A look at Poisson's ratio, mean nearest-neighbour distance and elastic constant C33 in crystals of space group R-3m

For 10 crystals of space group R-3m, we calculated the Poisson's ratio, mean nearest-neighbour distance and elastic constant C33. The calculations used PET-OMat-S and were carried out in UPET 0.3.1. Calculations like these cannot tell whether every one of these crystals can actually be made. Some of them exist only on paper.

```
crystal     Poisson's ratio  mean nearest-neighbour distance (Å)  C33 (GPa)
LiBiS2               0.2767                               2.7668       65.5
Cd4SnSe3S2           0.3083                               2.8315       94.6
HfTiGe2              0.3571                               2.6343      121.1
Ta2Nb2WP5            0.3447                               2.4919      198.0
TiAl2Rh              0.3458                               2.6399      235.2
Hf2Ni3S2             0.3320                               2.3498      267.1
Zn2Ni3O5             0.3171                               2.1296      288.4
VMoN2                0.3632                               2.0974      352.4
AlFe6Si              0.3035                               2.4116      357.3
ZrSi3Ge2N8           0.1961                               1.9170      406.5
```

Look down the table, and a pattern appears. A higher elastic constant C33 generally goes with a smaller mean nearest-neighbour distance. AlFe6Si and Zn2Ni3O5 break the pattern. The elastic constant C33 of AlFe6Si, 357.3 GPa, is higher than the 288.4 GPa of Zn2Ni3O5. Even so, its mean nearest-neighbour distance is larger: 2.4116 Å against 2.1296 Å.

The elastic constant C33 spans a range from 65.5 GPa for LiBiS2 to 406.5 GPa for ZrSi3Ge2N8. The 3 crystals that contain sulfur have a mean elastic constant C33 of 142.4 GPa. The others average 279.8 GPa.